Using UPET and PET-OMat-S, the bulk modulus, density, mean nearest-neighbour distance and shear modulus were calculated for 9 crystals of space group P-1, as listed in the table below.

\begin{tabular}{lrrrr}
\hline
crystal & bulk modulus (GPa) & density (g/cm³) & mean nearest-neighbour distance (Å) & shear modulus (GPa) \\
\hline
Si5Pb & 68 & 4.14 & 2.406 & 40 \\
AgAuPt3 & 176 & 18.02 & 2.784 & 39 \\
ZrHfTi2Si4 & 145 & 6.09 & 2.541 & 91 \\
MnAs4 & 90 & 6.40 & 2.368 & 59 \\
TiTa8NbMo2 & 185 & 13.89 & 2.769 & 46 \\
ScAlBr4Cl2 & 24 & 3.60 & 2.469 & 21 \\
Pb10TeSeS8 & 47 & 7.48 & 2.992 & 25 \\
TaNbMo2O8 & 219 & 7.21 & 2.024 & 101 \\
Ca8SbAsP2I4 & 29 & 3.55 & 3.011 & 18 \\
\hline
\end{tabular}

The density ranges from 3.55 g/cm³ for Ca8SbAsP2I4 up to 18.02 g/cm³ for AgAuPt3. In general, where the density is higher, the bulk modulus is higher too, with some exceptions. Pb10TeSeS8 and ZrHfTi2Si4 go against this: Pb10TeSeS8 has a density of 7.48 g/cm³ and ZrHfTi2Si4 one of 6.09 g/cm³, but the bulk modulus is 47 GPa for Pb10TeSeS8 and 145 GPa for ZrHfTi2Si4, so that of Pb10TeSeS8 is lower.